# The lattice parameter b, density and volume per atom of crystals of space group Ima2 that contain nitrogen

This table collects calculated values of lattice parameter b, density and volume per atom for 9 crystals of space group Ima2 that contain nitrogen. The calculations used PET-MAD-S 1.6 as implemented in UPET 0.3.1. Unlike the other columns, the mean atomic mass requires no calculation beyond the formula.

| crystal | b (Å) | mean atomic mass (u) | density (g/cm³) | volume per atom (Å³) |
|---|---|---|---|---|
| B2PN | 5.891 | 16.7 | 3.12 | 8.9 |
| ZnSiN2 | 7.047 | 30.4 | 4.30 | 11.7 |
| ZnGeN2 | 7.401 | 41.5 | 5.15 | 13.4 |
| ZrZnN2 | 8.290 | 46.2 | 4.30 | 17.8 |
| ZnSnN2 | 8.159 | 53.0 | 5.21 | 16.9 |
| GaInN2 | 6.736 | 53.1 | 6.58 | 13.4 |
| GeSnN2 | 7.739 | 54.8 | 6.59 | 13.8 |
| AlIn3P2N2 | 7.502 | 57.7 | 5.07 | 18.9 |
| ZrSnN2 | 8.196 | 59.5 | 5.73 | 17.2 |

The lattice parameter b is largest for ZrZnN2 (8.290 Å). It is smallest for B2PN (5.891 Å). On the whole, the crystals with the larger lattice parameter b are also those with the larger volume per atom. ZnSnN2 and AlIn3P2N2 form an exception. The lattice parameter b of ZnSnN2 (8.159 Å) is larger than that of AlIn3P2N2 (7.502 Å). Even so, the volume per atom of ZnSnN2 (16.9 Å³) is smaller than that of AlIn3P2N2 (18.9 Å³).